The following values are calculated, not measured: volume per atom, density and band gap for 13 crystals that contain cadmium, obtained with HSE06 in the unnamed code. For clarity, the mean atomic mass is derived from the formula and is not a calculated result.

| crystal | structure | mean atomic mass (u) | volume per atom (Å³) | density (g/cm³) | band gap (eV) |
|---|---|---|---|---|---|
| NaCdAgSiS4 | I-4 | 49.95 | 23.33 | 3.56 | 2.57 |
| MgCdS2 | Cm | 50.21 | 24.03 | 3.47 | 3.12 |
| MgCdS2 | P-3m1 | 50.21 | 19.11 | 4.36 | 2.48 |
| CdGeN2 | Pna2_1 | 53.26 | 13.06 | 6.77 | 2.30 |
| SrCd2O3 | Cmmm | 60.07 | 16.33 | 6.11 | 0.90 |
| CdCu2SiSe2S2 | Fmm2 | 61.21 | 21.03 | 4.83 | 1.89 |
| Mg2ZnCdSe4 | I-42m | 67.79 | 26.14 | 4.31 | 2.64 |
| LiAlCd2Se4 | I-42m | 71.83 | 26.05 | 4.58 | 2.63 |
| CdSnS2 | P4/mmm | 73.81 | 22.29 | 5.50 | 0.00 |
| Al2GaCd3Sb3Te3 | Cm | 100.75 | 31.96 | 5.23 | 1.32 |
| Cd8Cu3Pt | Pm-3m | 107.08 | 21.08 | 8.44 | 0.00 |
| MgCd4Te5 | R3m | 111.19 | 35.02 | 5.27 | 1.72 |
| Mg2CdHg2Te5 | C222_1 | 120.02 | 34.69 | 5.75 | 1.38 |

On the whole, the density runs against the band gap: where the band gap is larger, the density is usually lower. This does not hold for CdGeN2 and Al2GaCd3Sb3Te3. Although the band gap of CdGeN2 is larger (2.30 eV compared with 1.32 eV), its density is higher (6.77 g/cm³ compared with 5.23 g/cm³).